Computed mean nearest-neighbour distance, surface energy, ionisation energy and minimum direct gap for films with (110) faces

The table lists the mean nearest-neighbour distance, surface energy, ionisation energy and minimum direct gap of 10 films with (110) faces, calculated with PBE in VASP.

```
crystal,crystal structure,film,mean nearest-neighbour distance (Å),surface energy (J/m²),ionisation energy (eV),minimum direct gap (eV)
Mg2Si(110),antifluorite,9.0 Å,2.709,0.8,3.86,0.58
InCuSe2(110),I-42d,8.3 Å,2.442,0.3,5.02,0.61
InN(110),zinc blende,5.4 Å,2.112,1.3,5.14,0.77
InP(110),zinc blende,8.4 Å,2.554,0.6,5.24,1.22
InAlN2(110),I-42d,6.7 Å,1.914,1.7,5.21,1.24
PbTe(110),rock salt,4.6 Å,3.057,0.2,4.76,1.26
AlSb(110),zinc blende,8.8 Å,2.683,0.5,4.86,1.28
CsRbSnBr6(110),F-43m,7.9 Å,2.874,0.1,6.63,1.71
GaP(110),zinc blende,11.7 Å,2.362,0.7,5.33,1.75
CdS(110),zinc blende,6.3 Å,2.510,0.4,5.89,1.76
```

Across the table, a larger minimum direct gap and a higher ionisation energy generally occur together. PbTe(110) runs against this trend: its minimum direct gap is larger than that of InN(110) (1.26 eV against 0.77 eV), yet its ionisation energy is lower (4.76 eV against 5.14 eV). Averaged over the 4 crystals that contain indium, the minimum direct gap is 0.96 eV, against 1.39 eV for the rest. Values of minimum direct gap range from 0.58 eV for Mg2Si(110) to 1.76 eV for CdS(110).